Here we look at 16 single layers. For each one the table gives effective electron mass and electron affinity, calculated with PBEsol using GPAW.

| crystal | electron mass (mₑ) | electron affinity (eV) |
|---|---|---|
| LiNbCl6 | 2.05 | 5.279 |
| SnPbI6 | 1.12 | 5.282 |
| PtSnS4 | 0.50 | 4.887 |
| NaNbCl6 | 1.81 | 5.303 |
| RbF | 0.80 | 0.766 |
| ScSbS3 | 0.28 | 4.381 |
| TlF | 0.35 | 2.355 |
| SrBiSe2F | 0.11 | 4.515 |
| Hf2SnS6 | 0.44 | 5.487 |
| ZrHfO4 | 1.40 | 3.358 |
| Pb8SeS7 | 0.14 | 2.952 |
| As | 0.39 | 3.872 |
| InBr3 | 0.58 | 4.227 |
| Ga5In3Se8 | 0.17 | 4.154 |
| GeSn2Se4S2 | 0.37 | 5.450 |
| HfSn3S8 | 0.33 | 5.862 |

The effective electron mass does not follow the electron affinity in any obvious way. Neither one rises or falls with the other across the table.